We calculated the density, volume per atom and lattice parameter c for 9 crystals of space group P6_3/mcm that contain silicon using PET-OMAD-S in UPET 0.3.1, and the results are gathered in the table. No calculation is behind the mean atomic mass. It is fixed by the composition given in the formula.

```
crystal    mean atomic mass (u)  density (g/cm³)  volume per atom (Å³)  c (Å)
Ti5Si3                       40            4.465                  15.0   5.08
Hf5Si3                      122           11.232                  18.0   5.45
Ta5Si3                      124           13.040                  15.7   5.22
Ti3V2Si3                     41            4.877                  14.0   4.91
Zr3Ti2Si3                    57            5.510                  17.1   5.27
Hf3Ti2Si3                    89            8.914                  16.7   5.23
Nb5Si3                       69            7.123                  16.0   5.21
Ti2Nb3Si3                    57            6.197                  15.4   5.08
Y5Si3                        66            4.601                  23.9   6.29
```

The largest volume per atom in the table belongs to Y5Si3, at 23.9 Å³. At the other end, Ti3V2Si3 has the smallest volume per atom, at 14.0 Å³. Crystals with a larger volume per atom tend to have a larger lattice parameter c as well, though the trend has exceptions. Nb5Si3 runs against this trend. Its volume per atom is larger than that of Ta5Si3 (16.0 Å³ against 15.7 Å³), yet its lattice parameter c is smaller (5.21 Å against 5.22 Å).